The table below holds 19 crystals that contain lutetium. Its columns give the density, band gap and effective hole mass. The values come from calculations with r2SCAN in VASP 6.6.1. Mean atomic mass needs no calculation of the crystal. The formula fixes it.

| crystal | density (g/cm³) | mean atomic mass (u) | band gap (eV) | hole mass (mₑ) |
|---|---|---|---|---|
| LuAl3O6 (R3) | 6.1 | 35 | 5.9 | 2.4 |
| Lu2Si2O7 (Fd-3m) | 8.0 | 47 | 5.7 | 1.3 |
| LuYSi2O7 (C2) | 5.1 | 39 | 5.4 | 2.5 |
| LuYO3 (P2_1/m) | 8.0 | 62 | 4.8 | 0.9 |
| LaLuO3 (Pnma) | 8.2 | 72 | 4.7 | 1.2 |
| Lu2YScO6 (R3) | 6.8 | 58 | 4.7 | 1.3 |
| LaLu2AlO6 (R3) | 7.7 | 61 | 4.5 | 2.6 |
| LuYSc2O6 (R32) | 6.0 | 45 | 4.2 | 0.8 |
| LuScAl2O6 (P2_1/c) | 5.5 | 37 | 3.7 | 1.3 |
| LuScO3 (R3m) | 6.7 | 54 | 3.4 | 1.0 |
| Lu2S3 (R-3c) | 6.2 | 89 | 2.9 | 0.6 |
| LaLuAl2O6 (Pm) | 6.4 | 46 | 2.7 | 1.7 |
| CsLuCdSe3 (Cmcm) | 5.8 | 110 | 2.7 | 0.5 |
| LuScIn2N4 (P2/m) | 8.3 | 63 | 2.1 | 0.4 |
| CsLuCdTe3 (Cmcm) | 5.9 | 134 | 1.9 | 0.4 |
| LuBi2ClO4 (P4/mmm) | 8.7 | 87 | 1.8 | 0.9 |
| LuMgNO (P4/mmm) | 8.0 | 57 | 1.3 | 0.3 |
| LuYO3 (cubic perovskite) | 7.1 | 62 | 1.2 | 0.9 |
| LuVSe4 (I4_1/amd) | 5.6 | 90 | 0.5 | 0.9 |

- LuBi2ClO4 has the highest density here, 8.7 g/cm³. LuYSi2O7 has the lowest, 5.1 g/cm³.
- For these crystals, the density and the mean atomic mass appear unrelated.
- LuYSc2O6 and CsLuCdTe3 have nearly the same density: 6.0 g/cm³ and 5.9 g/cm³. Their mean atomic mass differs clearly: 45 u against 134 u.